# Formation energy, minimum optical phonon frequency and volume per atom of crystals that contain antimony

Here we have 19 crystals that contain antimony. For each one, the formation energy, minimum optical phonon frequency and volume per atom were calculated with MACE-MPA-0 in MACE 0.3.16.

```
crystal       structure  formation energy (eV/atom)  min. optical phonon at Γ (cm⁻¹)  volume per atom (Å³)
Ru2SbP           Pmn2_1                     -0.3330                            83.98                 15.83
Ti2AgSbO6            R3                     -2.2670                            81.21                 14.34
ScNbGa2Sb2         Amm2                     -0.3203                            73.75                 20.02
Fe3Cu3Sb2         P-4m2                      0.1665                            73.59                 14.23
AlGaSbAs           Pmm2                     -0.2663                            70.14                 26.54
GaPd2Sb          Pmn2_1                     -0.5209                            67.15                 18.25
Ga4SbAs2P          Pmm2                     -0.3035                            58.11                 24.27
Mg14InSb          P-6m2                     -0.0459                            50.44                 22.93
GaBSbAs            P3m1                      0.2009                            48.04                 20.17
Na5AuSb2           R-3m                     -0.4489                            36.35                 27.63
Ba10Al10InSb       Pmm2                     -0.3538                            32.97                 32.56
Al8Sb3As3P2        P3m1                     -0.3495                            31.24                 24.85
AlIn3Sb3N          P3m1                      0.1229                            24.30                 29.24
BiSbSe4            Cmmm                     -0.0207                           -48.48                 30.87
TaSbS5             I4mm                     -0.1114                           -75.06                 35.48
GaGeSbSe4         I-4m2                     -0.2156                           -77.09                 24.50
Ge2BiSb3Te8        C222                     -0.0600                           -87.29                 32.65
PbSb2Te4          I-4m2                     -0.1256                          -104.13                 35.02
InSbAsP            Pmm2                      0.0405                          -119.04                 23.33
```

Put the minimum optical phonon frequency next to the volume per atom. Where the minimum optical phonon frequency is higher, the volume per atom is mostly smaller. Not every pair follows this. For Ba10Al10InSb, the minimum optical phonon frequency is 32.97 cm⁻¹, above the -119.04 cm⁻¹ of InSbAsP. But the volume per atom of Ba10Al10InSb is 32.56 Å³, which is larger than the 23.33 Å³ of InSbAsP. Likewise for AlGaSbAs compared with GaBSbAs. The higher minimum optical phonon frequency belongs to AlGaSbAs, with 70.14 cm⁻¹ against 48.04 cm⁻¹. Its volume per atom should then follow the tendency. Instead it is larger, with 26.54 Å³ against 20.17 Å³ for GaBSbAs. In the table, TaSbS5 has the largest volume per atom. That value is 35.48 Å³. At the other end sits Fe3Cu3Sb2, with 14.23 Å³. If you see a negative phonon frequency below, read it as imaginary. Imaginary frequencies mean the structure is not stable. It would not stay in this form.